## Calculated formation energy and density for crystals of space group R-3m

Using VASP 6.6.1 with LAK, we calculated the formation energy and density for 12 crystals of space group R-3m. The table shows what came out. We list the mean atomic mass for reference. It is worked out from the formula, not from the calculations.

| crystal | formation energy (eV/atom) | mean atomic mass (u) | density (g/cm³) |
|---|---|---|---|
| CaSi2 | -0.3392 | 32 | 2.4 |
| CaZnO2 | -2.4023 | 34 | 4.8 |
| TiVGe2 | -0.1125 | 61 | 6.0 |
| Zr5C2N3 | -1.5421 | 52 | 6.8 |
| KPt2Se3 | -0.7965 | 111 | 7.0 |
| ZrCdN2 | -0.9024 | 58 | 7.2 |
| HfTiO4 | -3.4729 | 48 | 7.9 |
| Mo2N | -0.2555 | 69 | 9.2 |
| Zr2Hf2CN3 | -1.6487 | 74 | 10.0 |
| CuPt | -0.2204 | 129 | 15.0 |
| PtRh | -0.0246 | 149 | 16.2 |
| TaW6Mo | -0.0483 | 172 | 17.4 |

As a rule of thumb for this table, the formation energy is higher in crystals whose mean atomic mass is higher. Zr2Hf2CN3 and CaSi2 go against this. Although Zr2Hf2CN3 has the higher mean atomic mass of the two, 74 u against 32 u, its formation energy is lower, -1.6487 eV/atom against -0.3392 eV/atom. We find a further case in KPt2Se3 and TiVGe2. With 111 u, the mean atomic mass of KPt2Se3 is higher than the 61 u of TiVGe2, yet the formation energy of KPt2Se3, -0.7965 eV/atom, is lower than that of TiVGe2, -0.1125 eV/atom. The highest formation energy belongs to PtRh (-0.0246 eV/atom). The lowest formation energy belongs to HfTiO4 (-3.4729 eV/atom).